### Computed formation energy, mean nearest-neighbour distance and density for crystals that contain tantalum

For 16 crystals that contain tantalum, the table gives formation energy, mean nearest-neighbour distance and density as calculated with PET-OMAD-S in UPET 0.3.1.

```
crystal       structure  formation energy (eV/atom)  mean nearest-neighbour distance (Å)  density (g/cm³)
ScTaPb2S6          Pmma                      −0.970                                 2.52             6.24
Ta3NbSe6             Pm                      −0.827                                 2.56             9.48
TaNb2V3N6          Amm2                      −1.280                                 2.09             8.85
TaNbCN            I-4m2                      −0.915                                 2.19            11.61
TaMo             P4/nmm                      −0.116                                 2.74            14.02
TaReSi4            C2/m                      −0.461                                 2.62             9.79
TaZnCdN3           C2/m                      −0.336                                 2.11             9.70
HfTaV2Ge2          P4mm                      −0.560                                 2.59            10.86
TaWMo2Si4Ge4       Imm2                      −0.336                                 2.64             9.26
Ta2Nb         CdI2 type                      −0.006                                 2.80            14.27
TiTa2NbAl8         Imm2                      −0.315                                 2.71             6.31
TaAgS3             Cmcm                      −0.749                                 2.47             7.15
TiTaSi3Ge            C2                      −0.567                                 2.55             7.37
Ta2NbIr         Heusler                      −0.365                                 2.78            16.32
TaW2Si6            Fmmm                      −0.455                                 2.62             9.66
Hf6TaWC8         I4/mmm                      −0.848                                 2.24            13.53
```

Of the crystals in the table, Ta2Nb has the largest mean nearest-neighbour distance, 2.80 Å, and TaNb2V3N6 the smallest mean nearest-neighbour distance, 2.09 Å. On the whole, the crystals with a higher formation energy are also those with a larger mean nearest-neighbour distance, with some exceptions. Against the trend, the mean nearest-neighbour distance of TaZnCdN3 (2.11 Å) is smaller than that of Ta3NbSe6 (2.56 Å), even though the formation energy of TaZnCdN3 is higher, −0.336 eV/atom against −0.827 eV/atom.